For 11 crystals of space group R-3m that contain molybdenum, volume per atom and density were computed using PBE in VASP, and the results are collected below. No calculation lies behind the mean atomic mass. It is fixed by the composition in the formula.

| crystal | volume per atom (Å³) | density (g/cm³) | mean atomic mass (u) |
|---|---|---|---|
| LiMg6Mo | 23.99 | 2.2 | 31 |
| Mo2Si5 | 23.37 | 3.4 | 47 |
| VMo3S8 | 22.00 | 3.7 | 50 |
| Hf2Mo | 20.39 | 12.3 | 151 |
| MoSi5 | 20.31 | 3.2 | 39 |
| V3MoS8 | 19.31 | 3.6 | 42 |
| MoCl | 18.98 | 5.7 | 66 |
| CdMo2 | 18.39 | 9.2 | 101 |
| Ta6Mo | 17.90 | 15.7 | 169 |
| Mo | 16.19 | 9.8 | 96 |
| GaMo | 15.73 | 8.7 | 83 |

Between GaMo (15.73 Å³) and LiMg6Mo (23.99 Å³) lies the whole spread of volume per atom in this table. A larger volume per atom tends to come with a lower density in this set.

Hf2Mo and MoCl go against this: Hf2Mo has the larger volume per atom (20.39 Å³ against 18.98 Å³), yet its density is higher, 12.3 g/cm³ against 5.7 g/cm³. Heavier atoms on average (151 u against 66 u) make Hf2Mo denser than MoCl, even though each atom in Hf2Mo takes up more room. That follows from density being mean atomic mass divided by volume per atom. The volume per atom hardly separates Hf2Mo (20.39 Å³) from MoSi5 (20.31 Å³), yet the density does: 12.3 g/cm³ against 3.2 g/cm³.